# Crystals of four elements: shear modulus, bulk modulus, maximum zone-centre phonon frequency without LO shift and volume per atom

The table lists the shear modulus, bulk modulus, maximum zone-centre phonon frequency without LO shift and volume per atom of 12 crystals of four elements, which we calculate with PET-OMat-S in UPET 0.3.1.

| crystal | structure | shear modulus (GPa) | bulk modulus (GPa) | max. phonon at Γ, no LO shift (cm⁻¹) | volume per atom (Å³) |
|---|---|---|---|---|---|
| NbCu3Te2S2 | Cmm2 | 17.42 | 65.48 | 375.2 | 22.71 |
| Ce4Cu2AgAu | Pmmm | 30.57 | 65.69 | 171.3 | 21.99 |
| Ti2PdPtGe4 | Pm | 34.84 | 115.97 | 273.4 | 16.98 |
| La2AlFeO6 | P4/mmm | 108.87 | 127.89 | 680.3 | 11.32 |
| Ta2NbPO10 | Cm | 69.64 | 129.43 | 991.6 | 11.92 |
| ZrNi2PdSi4 | Pm | 51.20 | 137.34 | 438.9 | 14.38 |
| CaZrCo4Si4 | C2/m | 90.50 | 146.65 | 437.6 | 14.20 |
| Co2Ni2Si7Sn | Fmm2 | 48.91 | 148.80 | 389.6 | 13.89 |
| TaFePb2O6 | P4/mmm | 78.19 | 159.72 | 703.1 | 13.21 |
| CoPtSiGe | Pmn2_1 | 67.59 | 164.63 | 370.3 | 14.36 |
| TaNbPtRu5 | Pmm2 | 126.61 | 255.77 | 198.4 | 14.95 |
| ZrTi4V2N7 | R3m | 146.19 | 272.48 | 587.4 | 9.72 |

In most cases, the crystal with the higher maximum zone-centre phonon frequency without LO shift has the smaller volume per atom. The tendency does not hold for NbCu3Te2S2 and TaNbPtRu5. With a maximum zone-centre phonon frequency without LO shift of 375.2 cm⁻¹, NbCu3Te2S2 exceeds TaNbPtRu5 (198.4 cm⁻¹) in this respect, but its volume per atom of 22.71 Å³ is larger than that of TaNbPtRu5, which is 14.95 Å³. The volume per atom separates NbCu3Te2S2 (22.71 Å³) clearly from CoPtSiGe (14.36 Å³), even though their values of maximum zone-centre phonon frequency without LO shift are nearly equal at 375.2 cm⁻¹ and 370.3 cm⁻¹. For the 3 crystals that contain oxygen, we find a mean volume per atom of 12.15 Å³. The remaining crystals average 15.91 Å³.

These calculations leave open whether all the crystals can be made, since some of them are known only from theory.